### Volume per atom, shear modulus and minimum optical phonon frequency calculated for crystals of space group Pmmm

This memo collects calculated volume per atom, shear modulus and minimum optical phonon frequency for 10 crystals of space group Pmmm. The calculations were run with PET-OMat-S in UPET 0.3.1.

| crystal | volume per atom (Å³) | shear modulus (GPa) | min. optical phonon at Γ (cm⁻¹) |
|---|---|---|---|
| Ce4CdCu2Au | 22.5 | 32 | 28.7 |
| GaCu2Ag3Pd2 | 15.3 | 35 | 71.5 |
| Cs2Ge2I3Br3 | 39.6 | 11 | -131.8 |
| MnFeNi2 | 11.7 | 60 | 144.6 |
| LiLaCdSb2 | 26.6 | 23 | 22.0 |
| TiAlCoMo | 14.1 | 57 | 104.0 |
| Pd3Pt3Si2 | 14.7 | 70 | -98.3 |
| AlCuIr | 16.5 | 57 | 83.5 |
| MnAlNiAu | 14.0 | 49 | 48.9 |
| NbCoSi2 | 13.4 | 50 | -110.7 |

In most cases, a larger volume per atom goes together with a lower shear modulus. Compare Pd3Pt3Si2 and NbCoSi2: the volume per atom is larger for Pd3Pt3Si2 (14.7 Å³ as opposed to 13.4 Å³), yet the shear modulus of Pd3Pt3Si2 is higher, at 70 GPa against 50 GPa. Of the crystals in the table, Pd3Pt3Si2 has the highest shear modulus, at 70 GPa, and Cs2Ge2I3Br3 has the lowest, at 11 GPa.

In the phonon table, a negative frequency stands for an imaginary frequency. Where one appears, the structure is not stable in this form.